**Crystals that contain aluminium: mean nearest-neighbour distance, Debye temperature, Young's modulus and density**

The data set covers 12 crystals that contain aluminium. Their mean nearest-neighbour distance, Debye temperature, Young's modulus and density are computed values, from MACE-MPA-0 calculations run in MACE.

| crystal | structure | mean nearest-neighbour distance (Å) | elastic Debye temperature (K) | Young's modulus (GPa) | density (g/cm³) |
|---|---|---|---|---|---|
| AlInBi2 | R-3m | 3.016 | 131.2 | 32 | 8.022 |
| AlGaIn2AsP3 | Cm | 2.458 | 326.9 | 89 | 4.228 |
| Al3InS6 | Cm | 2.312 | 376.3 | 79 | 3.131 |
| Al5Ni2CuPtIr | Cm | 2.480 | 384.9 | 167 | 8.104 |
| Al3NiCuRu3 | Amm2 | 2.551 | 485.4 | 244 | 8.002 |
| AlGaIn2O6 | P-6m2 | 1.982 | 525.8 | 201 | 6.031 |
| AlInO3 | cubic perovskite | 2.022 | 538.8 | 195 | 6.052 |
| Mg6Al3GaO12 | Cm | 1.949 | 549.0 | 121 | 3.321 |
| Ti4AlAsC2 | P-6m2 | 2.282 | 593.2 | 223 | 4.872 |
| Sc2AlN3 | Cm | 2.024 | 610.5 | 167 | 3.552 |
| Al3Fe2 | I4/mmm | 2.436 | 618.9 | 241 | 5.247 |
| BeAl2O4 | P2_1/m | 1.719 | 740.9 | 178 | 2.830 |

As a rule, though not without exception, a higher Debye temperature is accompanied by a smaller mean nearest-neighbour distance in this set. Al3Fe2 and AlGaIn2O6 go against this tendency. The Debye temperature of Al3Fe2 is higher (618.9 K compared with 525.8 K), but its mean nearest-neighbour distance, at 2.436 Å, is larger than the 1.982 Å of AlGaIn2O6. The highest Debye temperature in the table belongs to BeAl2O4 (740.9 K), and the lowest to AlInBi2 (131.2 K).

Whether each of these crystals can be made is not shown by the calculations, and some of them exist only on paper.